The table below lists the work function, density of states near the Fermi level and surface energy of 9 films that contain molybdenum, all calculated with PBE in Quantum ESPRESSO.

```
crystal,crystal structure,film,work function (eV),DOS within 0.2 eV of the Fermi level (states/eV per atom),surface energy (J/m²)
TiMo3N2(100),Imm2,8.5 Å,3.832,0.79,2.1
TiMoSi2Ge2(110),F222,8.4 Å,4.239,0.58,1.9
HfMoSi(001),Pnma,16.4 Å,4.248,0.54,2.4
WMoSi2Ge2(010),Cmmm,16.2 Å,4.321,0.35,1.7
WMoC2(100),Imm2,4.4 Å,4.372,0.69,3.6
NbW2Mo2(010),Cm,9.0 Å,4.565,0.80,2.9
VMo4(010),Fmmm,8.9 Å,4.599,0.95,2.8
TaW2Mo2(010),Fmm2,6.8 Å,4.773,1.02,3.0
Ni4ReMo(100),C2/m,7.6 Å,5.147,1.09,2.5
```

The density of states near the Fermi level ranges from 0.35 states/eV per atom for WMoSi2Ge2(010) up to 1.09 states/eV per atom for Ni4ReMo(100). As a rule, density of states near the Fermi level and work function move together in this table. A higher density of states near the Fermi level tends to come with a larger work function, though not in every case. An exception appears with TiMo3N2(100) and WMoSi2Ge2(010). Although TiMo3N2(100) has the higher density of states near the Fermi level (0.79 states/eV per atom against 0.35 states/eV per atom), its work function of 3.832 eV is smaller than the 4.321 eV of WMoSi2Ge2(010). The 3 crystals that contain silicon have a mean density of states near the Fermi level of 0.49 states/eV per atom. For the others, the mean is 0.89 states/eV per atom.